Calculated density of states near the Fermi level and work function for films that contain copper

We calculated the density of states near the Fermi level and work function of 17 films that contain copper with r2SCAN, using VASP, and the results are collected in the table. For the structures themselves we relied on a previous relaxation with PBEsol.

```
crystal          crystal structure                     film  DOS within 0.2 eV of the Fermi level (states/eV per atom)  work function (eV)
Zr4CuAg(100)                  C2/m                   11.4 Å                                                      1.367                3.86
ZnCuSe2(11-20)                 R3m                    5.8 Å                                                      0.853                5.84
AlNi2Cu(110)                  Pmm2                    6.2 Å                                                      0.720                4.88
CoCuSn2(10-10)               P-3m1                   10.3 Å                                                      0.679                4.35
Ca2Cu(010)                    Pnma                    6.2 Å                                                      0.587                3.04
CuO(101)                  P4_2/mmc                   10.1 Å                                                      0.570                5.49
CuAuSn2(010)                  Imm2                   10.5 Å                                                      0.481                4.63
BaCu2BiAs(101)                   –   8 Å, Bi at the surface                                                      0.475                4.62
AlCu2Ag2(110)                 I4mm                    4.2 Å                                                      0.456                4.57
NiCuSi(110)           half-Heusler                    9.5 Å                                                      0.445                4.74
NiCu2Sn(010)                P2_1/m                    8.6 Å                                                      0.435                4.66
YCuAuSi2(100)                    –   8 Å, Au at the surface                                                      0.421                4.40
LaCuO3(11-20)                 R-3c                    8.2 Å                                                      0.353                6.27
SrCu2As2(101)               I4/mmm                    7.7 Å                                                      0.338                4.79
MgAl2Cu(001)                     –  14 Å, Al at the surface                                                      0.323                4.33
YCuAsP(100)                 P4/nmm                    3.8 Å                                                      0.310                4.35
Ca2CuCl2O2(100)             I4/mmm                    9.6 Å                                                      0.155                4.47
```

If we set the work function against the density of states near the Fermi level, no clear pattern emerges for these crystals. Of all the crystals listed, LaCuO3(11-20) has the largest work function (6.27 eV) and Ca2Cu(010) the smallest (3.04 eV). Averaged over the 3 crystals that contain oxygen, the work function comes to 5.41 eV. For the remaining crystals the mean is 4.50 eV.